For 6 crystals that contain manganese, the maximum atomic spin moment and band gap shown below come from calculations with LDA+U, run in GPAW 26.7.0. The atoms sit where a prior relaxation with PBEsol placed them. Unlike the other columns, the mean atomic mass needs no calculation, since the formula alone fixes it.

| crystal | max. spin moment of an atom (μB) | mean atomic mass (u) | band gap (eV) |
|---|---|---|---|
| VMnB2O6 (R-3) | 4.2 | 22 | 0.000 |
| Na2MnF6 (Fm-3m) | 2.9 | 24 | 3.581 |
| MnAl2O4 (spinel) | 4.4 | 25 | 3.201 |
| NaMnO2 (P-1) | 3.7 | 27 | 2.469 |
| Rb2MnF6 (Fm-3m) | 2.9 | 38 | 3.784 |
| MnInF4 (P-43m) | 4.4 | 41 | 0.000 |

On average, the maximum atomic spin moment comes to 4.1 μB for the 3 crystals that contain oxygen, and to 3.4 μB for the rest. By and large, the larger the maximum atomic spin moment, the smaller the band gap. The tendency has exceptions, among them MnAl2O4 and VMnB2O6. Although the maximum atomic spin moment of MnAl2O4 is larger, at 4.4 μB against 4.2 μB, its band gap is larger: 3.201 eV against 0.000 eV.